Using VASP 6.6.1 with r2SCAN, the formation energy and band gap were calculated for 9 crystals that contain chlorine, and the results are collected in the table below.

| crystal | formation energy (eV/atom) | band gap (eV) |
|---|---|---|
| K2BrCl (Cm) | -2.15 | 5.3 |
| Na2LiScCl6 (Fm-3m) | -2.12 | 4.2 |
| Cs2Pb2Br3Cl3 (Fmmm) | -1.67 | 2.1 |
| TlPbCl3 (Pnma) | -1.31 | 3.3 |
| Pb2NCl (R-3m) | -0.19 | 0.0 |
| Na2BH4ClO4 (P4/nmm) | -1.72 | 5.6 |
| Cs2SiCl3F3 (Fmm2) | -2.59 | 5.3 |
| Cs2SnI4BrCl (I4mm) | -1.37 | 0.8 |
| CsKICl (R3m) | -2.02 | 4.4 |

The highest formation energy is found for Pb2NCl and the lowest for Cs2SiCl3F3, with values of -0.19 eV/atom and -2.59 eV/atom. When the crystals are compared, those with a higher formation energy usually show a smaller band gap, though there may be exceptions. Na2BH4ClO4 and Na2LiScCl6 go against this tendency. Na2BH4ClO4 has the higher formation energy of the two (-1.72 eV/atom against -2.12 eV/atom), but its band gap (5.6 eV) is larger than that of Na2LiScCl6 (4.2 eV). Taking only the 3 crystals that contain lead, the mean formation energy comes out as -1.06 eV/atom, compared with -2.00 eV/atom for the remaining ones.